# Calculated surface energy and mean nearest-neighbour distance of films with (10-10) faces

The table covers 11 films with (10-10) faces. Its columns give the surface energy and mean nearest-neighbour distance. Every value comes from a calculation with SevenNet-0 in SevenNet.

```
crystal	crystal structure	film	surface energy (J/m²)	mean nearest-neighbour distance (Å)
HfNi2Sb(10-10)	P6_3/mmc	3.7 Å	1.84	2.464
GeTe(10-10)	NiAs type	11.0 Å	0.21	2.910
GaCuO2(10-10)	R-3m	6.9 Å	1.42	1.866
Sc2InN3(10-10)	P-3m1	5.6 Å	2.13	2.025
FeGe(10-10)	P6/mmm	14.3 Å	1.35	2.441
Sc2AlN3(10-10)	P-3m1	5.4 Å	2.14	1.957
HfN(10-10)	NiAs type	13.5 Å	1.95	2.242
BaMg2(10-10)	P6_3/mmc	17.0 Å	0.22	3.369
CdPb2SeS2(10-10)	P-3m1	7.1 Å	0.28	2.681
InSb(10-10)	wurtzite	4.0 Å	0.28	2.829
Al3Cu2(10-10)	P-3m1	10.8 Å	1.12	2.447
```

For BaMg2(10-10), the mean nearest-neighbour distance is 3.369 Å. No other crystal here reaches that. At the other end stands GaCuO2(10-10), with 1.866 Å. The mean nearest-neighbour distance tends to fall as the surface energy rises. It is mostly smaller where the surface energy is higher. HfNi2Sb(10-10) is an exception. Its surface energy is higher than that of FeGe(10-10), 1.84 J/m² against 1.35 J/m². Yet its mean nearest-neighbour distance is larger, 2.464 Å against 2.441 Å.